Films that contain germanium with their computed mean nearest-neighbour distance and surface energy

For 11 films that contain germanium, the table gives the mean nearest-neighbour distance and surface energy. These are calculated values, obtained with MACE-MPA-0 in MACE 0.3.16.

| crystal | crystal structure | film | mean nearest-neighbour distance (Å) | surface energy (J/m²) |
|---|---|---|---|---|
| Co2SiGe(001) | P2_1 | 9.0 Å | 2.28 | 1.7 |
| Ti2SiGe(100) | Pmn2_1 | 7.3 Å | 2.49 | 1.7 |
| FeGe(10-10) | P6/mmm | 14.1 Å | 2.45 | 1.6 |
| Co3Ge2(11-20) | P-6m2 | 7.8 Å | 2.35 | 1.4 |
| GeSn2N4(010) | P2_1/m | 6.6 Å | 1.90 | 1.3 |
| NiRuGe2(100) | P2_1 | 4.8 Å | 2.47 | 1.2 |
| CaLi2GeO4(100) | I-42m | 12.8 Å | 1.90 | 1.0 |
| Fe2GeSeS2(010) | Pc | 5.6 Å | 2.21 | 0.9 |
| GeO2(100) | rutile | 15.6 Å | 1.88 | 0.9 |
| Zn2GeSn2O8(100) | C2/m | 10.4 Å | 1.97 | 0.3 |
| Tl2CdGeTe4(100) | I-42m | 12.5 Å | 2.90 | 0.1 |

Within this table, the surface energy and the mean nearest-neighbour distance look unrelated. For the 3 entries that contain oxygen, the surface energy averages 0.7 J/m². For all other entries the average is 1.2 J/m².